### Properties of crystals of four elements: maximum zone-centre phonon frequency without LO shift and minimum optical phonon frequency

The table below lists the maximum zone-centre phonon frequency without LO shift and minimum optical phonon frequency of 19 crystals of four elements, calculated with PET-OMAD-S in UPET 0.3.1. Values of the mean atomic mass come from the chemical formula alone and are not outputs of the calculations.

| crystal | mean atomic mass (u) | max. phonon at Γ, no LO shift (cm⁻¹) | min. optical phonon at Γ (cm⁻¹) |
|---|---|---|---|
| Cd4SnSeS4 (I-4m2) | 77.6 | 275 | -43.4 |
| BeCd2Te2Se (P3m1) | 94.7 | 471 | 26.7 |
| TaSi2Ge2C (Cm) | 65.7 | 812 | 62.5 |
| Ca2TiNbSe6 (P-3m1) | 69.5 | 298 | -83.3 |
| CaCu2SiTe4 (I-42m) | 88.2 | 356 | 22.5 |
| AlGa2Sb2P (P3m1) | 73.5 | 339 | 40.7 |
| AlInBN3 (Cm) | 32.4 | 1191 | -220.7 |
| ZrSi3Ge2C2 (Cmm2) | 43.1 | 765 | -53.2 |
| Ga4SbAs2P3 (Cm) | 64.3 | 366 | 37.4 |
| Al3Ga3SbN5 (Cm) | 40.2 | 752 | 75.3 |
| Cs3LuBr3Cl3 (R3m) | 92.0 | 248 | -50.7 |
| TiNbSi2Ge2 (C2) | 57.0 | 363 | 140.1 |
| CaMgC2O6 (R-3) | 18.4 | 1426 | 142.7 |
| AlIn2Sb2P (Imm2) | 88.5 | 342 | 38.1 |
| Al3Ga2Sb2As3 (Cm) | 68.9 | 343 | 52.3 |
| Sc2InBN4 (P3m1) | 33.9 | 1189 | -311.6 |
| Na2InAuP2 (P-4m2) | 70.0 | 276 | -45.6 |
| CdSiSbP (R3m) | 73.3 | 328 | 18.0 |
| BSbAsP (R3m) | 59.6 | 787 | 52.1 |

At 1426 cm⁻¹, CaMgC2O6 has the highest maximum zone-centre phonon frequency without LO shift in the table, and Cs3LuBr3Cl3, at 248 cm⁻¹, has the lowest. A higher maximum zone-centre phonon frequency without LO shift tends to go with a lower mean atomic mass, although the relation is not strict. Against this tendency, the mean atomic mass of BeCd2Te2Se is higher than that of Ca2TiNbSe6, 94.7 u as opposed to 69.5 u, even though BeCd2Te2Se has the higher maximum zone-centre phonon frequency without LO shift of the two (471 cm⁻¹ as opposed to 298 cm⁻¹). CaCu2SiTe4 likewise departs from the trend. Its maximum zone-centre phonon frequency without LO shift (356 cm⁻¹) is higher than that of Na2InAuP2 (276 cm⁻¹), while its mean atomic mass, at 88.2 u, is higher than the 70.0 u of Na2InAuP2. Separating the 3 crystals that contain boron from the rest gives mean maximum zone-centre phonon frequency without LO shift values of 1056 cm⁻¹ and 485 cm⁻¹ respectively. Although the maximum zone-centre phonon frequency without LO shift of CaCu2SiTe4 (356 cm⁻¹) is close to that of TiNbSi2Ge2 (363 cm⁻¹), the two crystals differ markedly in mean atomic mass, with 88.2 u and 57.0 u. Imaginary phonon frequencies appear in the table with a negative sign. Their presence means that the structure, as given, is not stable. Whether every one of these crystals can actually be made is not settled by such calculations. Some are known only on paper.